Using Elk and LDA, I worked out the Fermi velocity and density of states near the Fermi level of 6 crystals of the CdI2 type. The results are gathered in the table. Before these calculations, I had relaxed the crystal structures with r2SCAN+D3(BJ).

| crystal | mean Fermi velocity (×10⁵ m/s) | DOS within 0.2 eV of the Fermi level (states/eV per atom) |
|---|---|---|
| TiS2 | 2.8 | 0.19 |
| TiSe2 | 3.6 | 0.34 |
| PtSe2 | 3.7 | 0.23 |
| HfTe2 | 4.3 | 0.28 |
| TaS2 | 5.1 | 0.52 |
| SiTe2 | 5.3 | 0.48 |

The highest density of states near the Fermi level in the table belongs to TaS2, at 0.52 states/eV per atom, and the lowest to TiS2, at 0.19 states/eV per atom. I see a general tendency for the density of states near the Fermi level to be higher when the Fermi velocity is higher. It is a tendency, not a law. PtSe2 and TiSe2 break the pattern. With 3.7 ×10⁵ m/s, PtSe2 has the higher Fermi velocity (against 3.6 ×10⁵ m/s for TiSe2), while its density of states near the Fermi level of 0.23 states/eV per atom is lower than the 0.34 states/eV per atom of TiSe2.